**Surface energy and density of states near the Fermi level for a set of films that contain nitrogen: calculated values**

The following table contains 14 films that contain nitrogen. For each, the surface energy and density of states near the Fermi level were computed with PBE in GPAW 26.7.0.

| crystal | crystal structure | film | surface energy (J/m²) | DOS within 0.2 eV of the Fermi level (states/eV per atom) |
|---|---|---|---|---|
| Hf2CN(110) | P4/mmm | 9.2 Å | 1.51 | 0.188 |
| ZrWN2(11-20) | P-6m2 | 7.3 Å | 0.94 | 0.316 |
| AlWCN(11-20) | P3m1 | 6.2 Å | 1.64 | 0.333 |
| Ti6CN5(100) | C2/m | 9.0 Å | 2.56 | 0.422 |
| Ti2CrN3(10-10) | P-3m1 | 5.2 Å | 2.37 | 0.448 |
| TiN(110) | rock salt | 10.5 Å | 2.65 | 0.471 |
| ZrHfTiN3(010) | Imm2 | 9.0 Å | 1.40 | 0.478 |
| Nb3CN2(001) | Immm | 9.5 Å | 1.78 | 0.479 |
| TaNbN2(10-10) | P-3m1 | 7.6 Å | 2.11 | 0.487 |
| ZrTi2N3(010) | Immm | 8.8 Å | 1.29 | 0.497 |
| Zr2TiN3(10-10) | P-3m1 | 8.3 Å | 2.56 | 0.562 |
| HfVN2(11-20) | P-6m2 | 8.9 Å | 1.99 | 0.572 |
| TiMoHN(11-20) | R3m | 8.9 Å | 2.30 | 0.670 |
| TiMoN2(11-20) | P-6m2 | 7.2 Å | 2.02 | 0.786 |

No crystal in the table exceeds the density of states near the Fermi level of TiMoN2(11-20), which is 0.786 states/eV per atom, and none falls below that of Hf2CN(110), which is 0.188 states/eV per atom. Sorting the crystals by density of states near the Fermi level does not bring out any consistent trend in the surface energy. TiN(110) and Nb3CN2(001) have nearly the same density of states near the Fermi level (0.471 states/eV per atom and 0.479 states/eV per atom), yet their surface energies differ clearly, at 2.65 J/m² and 1.78 J/m².